# Films with (11-20) faces: calculated band gap, electron affinity and ionisation energy

Below are calculated values of the band gap, electron affinity and ionisation energy for 16 films with (11-20) faces. The method is PBE+D3(BJ), and the program is CP2K 2026.2. These calculations start from structures relaxed with PBEsol.

```
crystal           crystal structure    film  band gap (eV)  electron affinity (eV)  ionisation energy (eV)
Al3P2N(11-20)                  P3m1   3.6 Å          1.778                   4.101                    5.88
Hg2SeS(11-20)                  P3m1   8.5 Å          0.924                   4.569                    5.49
In2SbAs(11-20)                 P3m1   4.4 Å          1.546                   3.599                    5.15
ZnS(11-20)                 wurtzite   5.7 Å          2.868                   3.369                    6.24
Zn2SeS(11-20)                   R3m   7.8 Å          2.241                   3.615                    5.86
AlGaO3(11-20)                   R3c   4.9 Å          2.048                   4.847                    6.90
GaIn2N3(11-20)                 P3m1   3.4 Å          1.361                   4.132                    5.49
Zn3HgS4(11-20)                 P3m1   5.8 Å          2.178                   3.874                    6.05
MgZnO2(11-20)                   R3m   4.9 Å          2.061                   3.473                    5.53
Zn3TeSeS(11-20)                P3m1   4.0 Å          2.768                   2.853                    5.62
Cd2HgSeS2(11-20)               P3m1   4.2 Å          1.816                   3.905                    5.72
AlBiO3(11-20)                   R-3  10.1 Å          2.494                   3.407                    5.90
Al4InP5(11-20)                  R3m   7.8 Å          1.406                   4.419                    5.83
NaSbTeSe(11-20)                 R3m  10.6 Å          0.804                   3.791                    4.59
ZnSiCS(11-20)                   R3m   9.9 Å          1.026                   3.850                    4.88
NaLiCl2(11-20)                 R-3m   7.5 Å          4.754                   1.850                    6.60
```

The table shows an inverse link. A larger band gap mostly comes with a smaller electron affinity. The tendency fails for AlGaO3(11-20) and NaSbTeSe(11-20). Of the two, AlGaO3(11-20) has the larger band gap, with 2.048 eV against 0.804 eV. But the electron affinity of AlGaO3(11-20) is larger: 4.847 eV against 3.791 eV.